Computed maximum shift of a host atom and outward shift of the neighbours for a set of point defects in crystals that contain phosphorus

The table holds maximum shift of a host atom and outward shift of the neighbours for 12 point defects in crystals that contain phosphorus. The values come from PET-OMat-S+D3(BJ) calculations run in UPET.

```
crystal     crystal structure                                                                                         defect  max. shift of a host atom (Å)  mean outward shift of neighbours (Å)
Al4AsP3                    Cm                                                      P vacancy (site 3 of 3), cell of 31 atoms                           0.39                                 -0.18
InP               zinc blende                                                                    P vacancy, cell of 31 atoms                           0.19                                 -0.19
GaAlP2                    R3m                                            P vacancy (next to 1 Al and 3 Ga), cell of 31 atoms                           0.28                                 -0.15
Ga3As2P                  P3m1  Ga vacancy (next to 1 As and 3 P), +0.5% biaxial strain in the (0001) plane, cell of 23 atoms                           0.41                                 -0.15
AlInAsP                  P3m1                                              In-on-P antisite (next to 4 In), cell of 36 atoms                           0.29                                  0.19
Ga5As4P                   R3m                                                     As vacancy (site 1 of 4), cell of 29 atoms                           0.39                                 -0.30
AlGa2In3P6               P3m1                                              Ga-on-In antisite (site 3 of 3), cell of 36 atoms                           0.18                                 -0.14
AlIn2SbP2                P3m1                                                     In vacancy (site 1 of 4), cell of 35 atoms                           0.61                                 -0.52
AlIn3SbP3                Amm2                                                            In-on-Sb antisite, cell of 32 atoms                           0.13                                  0.02
Ga5SbAsP3                 R3m                                                     Ga vacancy (site 5 of 5), cell of 29 atoms                           2.08                                 -0.52
AlIn5P6                 P-4m2                                                     In vacancy (site 3 of 3), cell of 23 atoms                           0.34                                 -0.33
Al2GaIn2P5                 Cm                                              In-on-Al antisite (site 1 of 2), cell of 30 atoms                           0.15                                  0.15
```

Where the outward shift of the neighbours is larger, the maximum shift of a host atom is mostly smaller. The Ga vacancy in Ga3As2P goes against this: its outward shift of the neighbours is larger than that of the In vacancy in AlIn5P6 (-0.15 Å against -0.33 Å), yet its maximum shift of a host atom is larger (0.41 Å against 0.34 Å).